Here are 8 crystals that contain oxygen, and for each one we've got the maximum atomic spin moment and band gap, computed with HSE03 using VASP. The structures themselves were relaxed beforehand with PBEsol.

```json
[
  {"crystal": "MgAl4CoO8", "structure": "F-43m", "max. spin moment of an atom (μB)": 2.676, "band gap (eV)": 4.76},
  {"crystal": "NiAs2O6", "structure": "P-31m", "max. spin moment of an atom (μB)": 1.766, "band gap (eV)": 3.75},
  {"crystal": "FeSbO3", "structure": "R3c", "max. spin moment of an atom (μB)": 4.105, "band gap (eV)": 2.60},
  {"crystal": "SrMnO3", "structure": "P6_3/mmc", "max. spin moment of an atom (μB)": 2.898, "band gap (eV)": 2.26},
  {"crystal": "HfRuPb2O6", "structure": "I4/m", "max. spin moment of an atom (μB)": 1.474, "band gap (eV)": 0.00},
  {"crystal": "RuBiO3", "structure": "cubic perovskite", "max. spin moment of an atom (μB)": 0.893, "band gap (eV)": 0.00},
  {"crystal": "HfTi2NbO8", "structure": "Cmmm", "max. spin moment of an atom (μB)": 0.396, "band gap (eV)": 0.00},
  {"crystal": "GaCuSn2O6", "structure": "Pmm2", "max. spin moment of an atom (μB)": 0.059, "band gap (eV)": 0.00}
]
```

There's a general trend here: the larger the band gap, the larger the maximum atomic spin moment, more or less. MgAl4CoO8 and FeSbO3 don't follow the trend. The band gap of MgAl4CoO8 is 4.76 eV, that of FeSbO3 2.60 eV, yet MgAl4CoO8 has the smaller maximum atomic spin moment: 2.676 μB against 4.105 μB. Likewise, for NiAs2O6 and SrMnO3 the band gap is larger for NiAs2O6 (3.75 eV vs. 2.26 eV), while the maximum atomic spin moment of NiAs2O6 is smaller, 1.766 μB against 2.898 μB. The range of maximum atomic spin moment runs from 0.059 μB for GaCuSn2O6 up to 4.105 μB for FeSbO3.